**Crystals that contain aluminium compared by degree of spin polarisation near the Fermi level and maximum atomic spin moment**

Below are 19 crystals that contain aluminium with their degree of spin polarisation near the Fermi level and maximum atomic spin moment, all computed with r2SCAN using VASP. Before the property calculations, each structure was relaxed with PBE.

```
crystal,structure,degree of spin polarisation (%),max. spin moment of an atom (μB)
Al2CoRh,P4/mmm,49.20,0.607
Al3CoPtRu,P4mm,4.22,0.711
Ce3Al,P6_3/mmc,43.13,0.772
Al3Co4Si,R3,38.91,0.782
TiAl2Co,P3m1,12.08,0.866
AlInCoCu,P4mm,13.55,0.869
Al4CoRhIr2,P4/mmm,34.35,0.941
AlCoAg,R3m,4.43,1.559
Al2Cu3Ru3,R-3m,12.76,1.629
VAl2BiO6,R3,100.00,1.899
AlCo3,P-6m2,48.85,1.959
Mn4AlGaP4,C2/m,2.95,2.015
MnAl4Au,I422,8.34,2.791
MnAl2Ag,P4/mmm,0.55,2.899
Mn2Al4GaNi,Pmmm,8.33,3.012
Mn2ZnAl4Ni,Pmmm,9.38,3.018
Mn2Al4NiAg,Pmmm,4.41,3.073
Gd2MnAlO6,R-3,100.00,6.765
Gd3AlC,Pm-3m,18.52,6.828
```

No consistent trend links maximum atomic spin moment and degree of spin polarisation near the Fermi level in these data. Close in maximum atomic spin moment (6.765 μB, 6.828 μB), Gd2MnAlO6 and Gd3AlC are clearly apart in degree of spin polarisation near the Fermi level (100.00 %, 18.52 %).